Here we look at 10 point defects in crystals that contain carbon. For each one, the table gives the gap between filled and empty levels and distance to the site's neighbours as calculated with HSE06 using VASP.

| crystal | crystal structure | defect | gap between filled and empty levels (eV) | mean distance to neighbours (Å) |
|---|---|---|---|---|
| SiC2N4 | Pn-3m | Ge-doped, cell of 56 atoms | 4.152 | 1.6113 |
| AgCSN | Pnnm | 25% Se | 3.271 | 1.8112 |
| Al4CO4 | Cmc2_1 | 12.5% S | 3.023 | 2.1891 |
| CuCSN | R3m | I-doped, cell of 32 atoms | 1.908 | 2.5125 |
| Mg2C3 | Pnnm | 16.7% O | 1.764 | 1.9921 |
| Mg2C | antifluorite | 6.25% Se | 0.820 | 2.3957 |
| SiC | P6_3mc | 16.7% Ge | 0.000 | 2.4390 |
| C | diamond | Co-doped, cell of 54 atoms | 0.000 | 1.7369 |
| Si2PbC3 | P3m1 | 5.56% B | 0.000 | 1.9868 |
| Al6C3N2 | R-3m | P-doped, cell of 44 atoms | 0.000 | 2.1867 |

Comparing gap between filled and empty levels and distance to the site's neighbours in this table, no clear relation between the two appears. Looking down the column, I-doped CuCSN has the largest distance to the site's neighbours in the table (2.5125 Å), while Ge-doped SiC2N4 has the smallest (1.6113 Å).